## Crystals that contain silicon: minimum direct gaps

The table below lists the minimum direct gaps of 8 crystals that contain silicon, calculated with PBEsol+D3 in GPAW 26.7.0. The structures used here come from an earlier relaxation with PBEsol, not with the method used for these values. Unlike the other columns, the mean atomic mass was not calculated but taken from the formula.

| crystal | structure | mean atomic mass (u) | minimum direct gap (eV) |
|---|---|---|---|
| ZnGa6SiN8 | Pm | 39.0 | 1.6 |
| SnSiO4 | P2_12_12 | 35.1 | 2.5 |
| Si3GeO8 | Immm | 23.7 | 3.6 |
| Si5GeN8 | Pm | 23.2 | 4.2 |
| SiC | zinc blende | 20.0 | 4.5 |
| SiC | P3m1 | 20.0 | 2.9 |
| SiO2 | C222_1 | 20.0 | 5.6 |
| SiO2 | P3_221 | 20.0 | 6.1 |

Crystals with a larger minimum direct gap mostly have a lower mean atomic mass. This does not hold for Si5GeN8 and SiC (P3m1). Although Si5GeN8 has a larger minimum direct gap, 4.2 eV against 2.9 eV, its mean atomic mass of 23.2 u is higher than the 20.0 u of SiC (P3m1). The minimum direct gap ranges from 1.6 eV for ZnGa6SiN8 to 6.1 eV for SiO2 (P3_221).